### Crystals of space group R3: effective electron mass and band gap

For 9 crystals of space group R3, we calculated the effective electron mass and band gap with PBE in CP2K, and the results are listed in the table. The crystal structures were relaxed beforehand with a different method, PBEsol. One column is not a result of the calculations at all: the mean atomic mass is given by the formula.

```
crystal        mean atomic mass (u)  electron mass (mₑ)  band gap (eV)
Y2AlGa3In2O12                    42                0.30          2.671
Y3AlO6                           39                0.57          4.705
KNaSb2O6                         40                0.42          2.774
ScAlIn2O6                        40                0.34          2.880
Li2TaNbS6                        48                0.85          0.995
ScGa3O6                          35                0.32          3.321
Mg2SiSnO6                        29                0.38          3.686
YAlIn2O6                         44                0.31          2.591
MgZnGe2O6                        33                0.28          2.932
```

In this table there is no clear relation between effective electron mass and mean atomic mass. A known tendency of PBE is that its band gaps are usually smaller than measured ones. It is worth remembering that these calculations do not settle whether the crystals can be made. Several of them may exist only on paper.